Crystals of space group P3m1, calculated volume per atom and formation energy

For 12 crystals of space group P3m1, the volume per atom and formation energy were calculated with PBEsol using Quantum ESPRESSO. The results are given below. The mean atomic mass in the table is taken from the chemical formula, not from the calculations.

| crystal | volume per atom (Å³) | formation energy (eV/atom) | mean atomic mass (u) |
|---|---|---|---|
| SnC5 | 8.58 | 1.13 | 29.8 |
| GaSb2AsP2 | 27.44 | 0.14 | 75.0 |
| In8P7N | 23.84 | −0.14 | 71.8 |
| In3As2P | 27.25 | −0.19 | 87.5 |
| ZnPbTe2 | 34.97 | −0.23 | 131.9 |
| Zr3HfMn8 | 13.71 | −0.25 | 74.3 |
| GaAlAs2 | 22.80 | −0.37 | 61.6 |
| Cd5HgTe3S3 | 29.49 | −0.38 | 103.5 |
| Mg8Hg4Te7Se4S | 30.60 | −0.66 | 93.2 |
| MgBeSe2 | 21.30 | −0.90 | 47.8 |
| Mg3Te2S | 29.40 | −0.97 | 60.0 |
| Sc2AlGaN4 | 12.48 | −1.37 | 30.3 |

Crystals with a larger volume per atom tend to have a higher mean atomic mass. The tendency does not hold for Mg3Te2S and Zr3HfMn8. The volume per atom of Mg3Te2S is larger, 29.40 Å³ against 13.71 Å³, but its mean atomic mass, 60.0 u, is lower than that of Zr3HfMn8, 74.3 u.